This table gives density, density of states near the Fermi level and mean nearest-neighbour distance for 15 crystals that contain niobium. None of these values are measured. They come from PBE+rVV10L calculations carried out in VASP 6.6.1. The mean atomic mass in the table is not a result of the calculations. It follows directly from the formula.

| crystal | structure | density (g/cm³) | DOS within 0.2 eV of the Fermi level (states/eV per atom) | mean nearest-neighbour distance (Å) | mean atomic mass (u) |
|---|---|---|---|---|---|
| TaNbN2 | Pmm2 | 11.424 | 0.1 | 2.22 | 75.47 |
| NbN | WC type | 8.176 | 0.1 | 2.23 | 53.46 |
| NbAl3 | I4/mmm | 4.536 | 0.1 | 2.72 | 43.46 |
| NbGa3 | I4/mmm | 7.889 | 0.2 | 2.69 | 75.52 |
| NbB2 | P6/mmm | 6.866 | 0.3 | 2.01 | 38.18 |
| TaNbMoP3 | P-6 | 8.332 | 0.4 | 2.50 | 77.12 |
| NbPd3 | I4/mmm | 11.117 | 0.5 | 2.77 | 103.04 |
| Nb2VCN2 | I4/mmm | 7.381 | 0.6 | 2.10 | 46.13 |
| NbAg | Cmmm | 9.535 | 0.8 | 2.73 | 100.39 |
| NbAg | CsCl type | 9.332 | 0.9 | 2.85 | 100.39 |
| NbAg | R-3m | 9.470 | 0.9 | 2.84 | 100.39 |
| Nb2Te3Se | P3m1 | 6.949 | 1.1 | 2.74 | 107.93 |
| Nb3Au | Pm-3n | 11.151 | 1.4 | 2.68 | 118.92 |
| Nb3Ga | Pm-3n | 8.420 | 1.5 | 2.66 | 87.11 |
| NbRu | CsCl type | 10.104 | 1.6 | 2.75 | 96.99 |

The mean nearest-neighbour distance and the mean atomic mass tend to go together in this table: a larger mean nearest-neighbour distance usually comes with a higher mean atomic mass. Compare NbRu with Nb3Au. Although NbRu has the larger mean nearest-neighbour distance (2.75 Å versus 2.68 Å), its mean atomic mass of 96.99 u is lower than the 118.92 u of Nb3Au.

NbAl3 and TaNbMoP3 do not follow the tendency either. Although the mean nearest-neighbour distance of NbAl3 is larger (2.72 Å versus 2.50 Å), NbAl3 has a mean atomic mass that is lower than that of TaNbMoP3, 43.46 u versus 77.12 u. The mean nearest-neighbour distance is largest for NbAg (CsCl type) (2.85 Å) and smallest for NbB2 (2.01 Å). Although the mean nearest-neighbour distance of NbAl3 (2.72 Å) is close to that of NbAg (Cmmm) (2.73 Å), their mean atomic masses differ clearly, at 43.46 u and 100.39 u.